## Calculated formation energies of crystals of three elements

We calculated the formation energies for 12 crystals of three elements using MACE-MPA-0+D3(BJ) in MACE, and the results are gathered in the table. The mean atomic mass column is derived from the formula and is not a computed property.

| crystal | structure | mean atomic mass (u) | formation energy (eV/atom) |
|---|---|---|---|
| HfSiC2 | Cm | 57.65 | -0.0266 |
| Ga8As5P3 | P2 | 64.08 | -0.3549 |
| Ca3As2O8 | R-3m | 30.62 | -2.4894 |
| HfSiO4 | P2 | 45.10 | -3.2087 |
| NbPO5 | P4/nmm | 29.12 | -2.6091 |
| MgGeO3 | R-3 | 28.99 | -2.3902 |
| ZnHg4Te5 | Imm2 | 150.57 | -0.1472 |
| Hg2TeO3 | Pma2 | 96.13 | -0.7698 |
| GaInO3 | R-3c | 46.51 | -1.8458 |
| HfTi3O8 | Cm | 37.51 | -3.3349 |
| In8AsP7 | Cm | 75.64 | -0.1783 |
| ZrSiO4 | P4/nbm | 30.55 | -3.2158 |

By and large, the mean atomic mass and the formation energy rise together here: where the mean atomic mass is higher, the formation energy is usually higher too. A case that breaks the pattern is HfTi3O8. Its mean atomic mass of 37.51 u is higher than the 28.99 u of MgGeO3, and yet its formation energy, at -3.3349 eV/atom, is lower than the -2.3902 eV/atom of MgGeO3. The highest formation energy in the table belongs to HfSiC2, at -0.0266 eV/atom. At the other end, HfTi3O8 has the lowest formation energy, at -3.3349 eV/atom.